We calculate the mean nearest-neighbour distance and formation energy of 15 crystals of space group P3m1 with PBE+D3(BJ), using GPAW 26.7.0, and collect the results below. The formula alone sets the mean atomic mass, so this column is not a calculated result.

<table>
<tr><th>crystal</th><th>mean atomic mass (u)</th><th>mean nearest-neighbour distance (Å)</th><th>formation energy (eV/atom)</th></tr>
<tr><td>V2Mo2TeS7</td><td>53.82</td><td>2.4020</td><td>-0.89</td></tr>
<tr><td>Mo2Sn2SeS7</td><td>61.06</td><td>2.5136</td><td>-0.50</td></tr>
<tr><td>GaIn2S4</td><td>61.09</td><td>2.4558</td><td>-0.60</td></tr>
<tr><td>Re2Mo2SeS7</td><td>72.31</td><td>2.4073</td><td>-0.67</td></tr>
<tr><td>ZrW2S6</td><td>72.36</td><td>2.4563</td><td>-1.07</td></tr>
<tr><td>TaNb3Se4S4</td><td>75.32</td><td>2.5175</td><td>-1.01</td></tr>
<tr><td>SnAsBr</td><td>91.18</td><td>2.7810</td><td>-0.28</td></tr>
<tr><td>GaHgSeS</td><td>95.34</td><td>2.4957</td><td>-0.22</td></tr>
<tr><td>ZrHfSnSe6</td><td>95.81</td><td>2.6906</td><td>-1.02</td></tr>
<tr><td>Mo4Te4Se3S</td><td>96.93</td><td>2.5871</td><td>-0.49</td></tr>
<tr><td>In8Te2Se5S</td><td>100.04</td><td>2.6871</td><td>-0.43</td></tr>
<tr><td>HfNbPtSe6</td><td>104.48</td><td>2.5949</td><td>-0.81</td></tr>
<tr><td>HfPd2Te4Se2</td><td>117.74</td><td>2.6887</td><td>-0.46</td></tr>
<tr><td>HfTeSe</td><td>128.35</td><td>2.7345</td><td>-1.07</td></tr>
<tr><td>Bi7AsS4</td><td>138.84</td><td>2.9086</td><td>-0.21</td></tr>
</table>

At 2.9086 Å, the mean nearest-neighbour distance of Bi7AsS4 is the largest in the set. V2Mo2TeS7 has the smallest, 2.4020 Å. A higher mean atomic mass usually goes with a larger mean nearest-neighbour distance in this set. Compare HfNbPtSe6 and SnAsBr. The mean atomic mass of HfNbPtSe6 is higher, 104.48 u against 91.18 u, yet its mean nearest-neighbour distance of 2.5949 Å is smaller than the 2.7810 Å of SnAsBr.